This table collects LDA results for the mean nearest-neighbour distance and maximum zone-centre phonon frequency without LO shift of 10 crystals of three elements. I performed the calculations with the unnamed code. The mean atomic mass in the table is not a result of the calculations but follows directly from each formula.

```
crystal                    mean nearest-neighbour distance (Å)  max. phonon at Γ, no LO shift (cm⁻¹)  mean atomic mass (u)
Hg4ICl7 (Pm)                                            2.5089                                300.90                 98.12
GaIn3Se4 (I-42m)                                        2.6444                                254.23                 91.26
CoAs6Te2 (P-62m)                                        2.6080                                185.58                 84.85
Cs2HgF4 (I4/mmm)                                        2.3965                                378.64                 77.49
Ta2VN3 (R32)                                            2.1398                                655.49                 75.81
SrRu2O6 (P-31m)                                         1.9736                                671.59                 42.86
GaCuO2 (P6_3/mmc)                                       1.8550                                777.68                 41.32
CsCaH3 (cubic perovskite)                               2.4194                               1110.22                 35.20
YAl2N3 (P-3m1)                                          2.1203                                727.03                 30.82
Na3ClO (Pm-3m)                                          2.3710                                442.69                 24.08
```

Across the table, the mean atomic mass and the maximum zone-centre phonon frequency without LO shift broadly move in opposite directions. An exception is found for GaCuO2 and Na3ClO: the mean atomic mass of GaCuO2 is higher (41.32 u against 24.08 u), yet its maximum zone-centre phonon frequency without LO shift is higher (777.68 cm⁻¹ against 442.69 cm⁻¹). Hg4ICl7 is a further exception: its mean atomic mass is higher than that of CoAs6Te2 (98.12 u against 84.85 u), yet its maximum zone-centre phonon frequency without LO shift is higher than that of CoAs6Te2 (300.90 cm⁻¹ against 185.58 cm⁻¹). Of all entries, CsCaH3 has the highest maximum zone-centre phonon frequency without LO shift (1110.22 cm⁻¹) and CoAs6Te2 the lowest (185.58 cm⁻¹).